## Calculated minimum optical phonon frequency, density and maximum zone-centre phonon frequency without LO shift for crystals of space group I4_1/amd

Minimum optical phonon frequency, density and maximum zone-centre phonon frequency without LO shift of 6 crystals of space group I4_1/amd, from PET-OMAD-S calculations in UPET 0.3.1. Mean atomic mass follows from the formula, not from the calculations.

```
crystal  min. optical phonon at Γ (cm⁻¹)  density (g/cm³)  mean atomic mass (u)  max. phonon at Γ, no LO shift (cm⁻¹)
Ti2N                              212.12              4.9                    37                                   655
WB                                118.36             15.7                    97                                   631
CrB                               184.82              6.4                    31                                   831
ZrNbN2                           -145.39              7.9                    53                                   548
LaSi2                             -98.11              5.2                    65                                   419
MoB                               152.29              8.7                    53                                   659
```

Minimum optical phonon frequency and maximum zone-centre phonon frequency without LO shift tend to rise together in this table. Ti2N and CrB go against this. Ti2N has the higher minimum optical phonon frequency (212.12 cm⁻¹ against 184.82 cm⁻¹) but a lower maximum zone-centre phonon frequency without LO shift (655 cm⁻¹ against 831 cm⁻¹). Negative values below are imaginary phonon frequencies and indicate that this form of the structure is not stable.